This section records the distance to the site's neighbours, change in volume per atom and substitution energy calculated for 10 phosphorus-doped crystals that contain sulfur. All values came from PBE+D3(BJ) calculations carried out in the unnamed code.

| crystal | crystal structure | defect | mean distance to neighbours (Å) | change in volume (%) | substitution energy (eV) |
|---|---|---|---|---|---|
| Hf4SeS7 | P3m1 | P-doped, cell of 36 atoms | 2.530 | -1.306 | 2.7 |
| ZrMoS4 | P-6m2 | P-doped, −1.6% biaxial strain in the (0001) plane, cell of 24 atoms | 2.593 | -0.149 | 2.5 |
| SnS2 | CdI2 type | P-doped, +1.6% biaxial strain in the (0001) plane, cell of 27 atoms | 2.606 | -3.535 | 2.1 |
| NbWMo2S8 | Cm | P-doped, cell of 24 atoms | 2.433 | -0.403 | 1.9 |
| NbWS4 | P-6m2 | P-doped, cell of 24 atoms | 2.429 | -0.438 | 1.8 |
| TaMoS4 | P-6m2 | P-doped, cell of 54 atoms | 2.429 | -0.231 | 1.7 |
| ZrSnSe2S2 | P2/m | P-doped, cell of 24 atoms | 2.611 | -1.491 | 1.7 |
| WSeS | P3m1 | P-doped, cell of 48 atoms | 2.430 | -0.432 | 1.6 |
| BiSb3Te4S2 | R3m | P-doped, cell of 30 atoms | 2.779 | -1.221 | 1.5 |
| Ti4Se7S | Pm | P-doped, cell of 48 atoms | 2.411 | 0.501 | 1.1 |

The largest distance to the site's neighbours in the table was that of P-doped BiSb3Te4S2 (2.779 Å), and the smallest was that of P-doped Ti4Se7S (2.411 Å). The table showed a tendency for the distance to the site's neighbours to be smaller in crystals where the change in volume per atom was larger. Compared with P-doped NbWS4, P-doped ZrMoS4 had a larger change in volume per atom, -0.149 % against -0.438 %, and yet a larger distance to the site's neighbours, 2.593 Å against 2.429 Å, contrary to the tendency. For the 3 crystals in the table that contain tungsten, the distance to the site's neighbours averaged 2.431 Å. The remaining crystals averaged 2.566 Å.